Computed values: effective hole mass, energy above the bulk and minimum direct gap of sheets that contain selenium

Below you will find 7 sheets that contain selenium. Their effective hole mass, energy above the bulk and minimum direct gap were calculated with PBE+D3(BJ), and the unnamed code was the program used.

```
crystal             form  hole mass (mₑ)  energy above the bulk (J/m²)  minimum direct gap (eV)
W2SeS3      single layer             0.4                          0.55                      1.8
MoSe2           5 layers             0.8                          0.58                      1.5
Hg3AsSe3SI      2 layers             0.5                          0.44                      1.2
Mo3TeSeS4       2 layers             1.5                          0.58                      1.2
ZnCd3Se4        5 layers             0.3                          0.53                      0.9
Sn4Se5S3    single layer             0.4                          0.35                      0.9
Sn3Se5S         2 layers             0.4                          0.37                      0.7
```

One trend stands out: when the minimum direct gap is larger, the energy above the bulk is in most cases higher too. Looking closely, W2SeS3 and Mo3TeSeS4 do not fit the pattern. The minimum direct gap is 1.8 eV for W2SeS3 and 1.2 eV for Mo3TeSeS4, while the energy above the bulk is 0.55 J/m² for W2SeS3 and 0.58 J/m² for Mo3TeSeS4, so the energy above the bulk of W2SeS3 is lower.